### Crystals that contain tin: effective electron mass and band gap

The calculations cover 11 crystals that contain tin. They were run with mBJ in VASP. The table collects the resulting effective electron mass and band gap. The crystal structures were relaxed beforehand with PBEsol. Note the difference in origin: the mean atomic mass is set by the formula, while the other values are calculated.

| crystal | electron mass (mₑ) | mean atomic mass (u) | band gap (eV) |
|---|---|---|---|
| Si2GeSn3N8 (Imm2) | 0.225 | 42.64 | 1.910 |
| SrCaSn2O6 (P4/mmm) | 0.265 | 46.11 | 3.069 |
| ZnSnSe2 (Pm) | 0.303 | 85.51 | 0.808 |
| Ge4SnTe2Se3 (R3m) | 0.400 | 90.13 | 0.432 |
| Si3SnO8 (Imm2) | 0.410 | 27.58 | 4.850 |
| HfSn2Pb3O9 (P4/mmm) | 0.420 | 78.77 | 3.546 |
| Si2SnCO8 (Immm) | 0.442 | 26.24 | 3.838 |
| Li2SnO2 (P-3m1) | 0.602 | 32.92 | 1.286 |
| SiGeSn2O8 (C2) | 0.652 | 38.84 | 4.794 |
| Sr2TiSnS6 (P-3m1) | 0.696 | 53.42 | 0.874 |
| Zr2NiPtSn2 (R3m) | 0.890 | 112.27 | 0.746 |

The effective electron mass is largest for Zr2NiPtSn2 (0.890 mₑ). It is smallest for Si2GeSn3N8 (0.225 mₑ). There is no clear tendency linking the band gap to the effective electron mass here. These results do not tell us which crystals can be made. Some of the crystals exist only on paper.